HSE06 calculations in VASP gave the band gap and ionisation energy listed here for 13 films that contain phosphorus. Structures: relaxed with LDA before these calculations.

| crystal | crystal structure | film | band gap (eV) | ionisation energy (eV) |
|---|---|---|---|---|
| AlP(110) | zinc blende | 3.8 Å | 3.050 | 6.558 |
| Al2PN(11-20) | P3m1 | 3.4 Å | 3.613 | 6.397 |
| Al3GaAsP3(11-20) | R3m | 3.9 Å | 2.799 | 6.306 |
| AlIn2As2P(010) | Cm | 4.1 Å | 2.413 | 5.788 |
| Ga3SbP2(11-20) | P3m1 | 4.0 Å | 2.321 | 5.710 |
| AlInAsP(11-20) | R3m | 8.1 Å | 1.917 | 5.705 |
| AlB3As2P2(11-20) | R3m | 8.5 Å | 1.115 | 5.550 |
| In3AsP2(11-20) | P3m1 | 6.3 Å | 1.055 | 5.481 |
| GaInAsP(11-20) | R3m | 6.1 Å | 0.882 | 5.454 |
| Ga4SbAsP2(11-20) | – | 8 Å, As at the surface | 1.590 | 5.401 |
| In3As2P(010) | Imm2 | 12.7 Å | 1.591 | 5.316 |
| In3SbAsP(100) | Imm2 | 6.5 Å | 0.581 | 5.013 |
| Ga4BiSbP2(11-20) | – | 8 Å, Bi at the surface | 1.405 | 4.912 |

The band gap mostly rises with the ionisation energy: a higher ionisation energy tends to come with a larger band gap. AlB3As2P2(11-20) goes against this: its ionisation energy is higher than that of In3As2P(010) (5.550 eV against 5.316 eV), yet its band gap is smaller (1.115 eV against 1.591 eV). The band gap ranges from 0.581 eV for In3SbAsP(100) to 3.613 eV for Al2PN(11-20). For the 6 crystals that contain aluminium, the band gap averages 2.484 eV. For the others it averages 1.346 eV.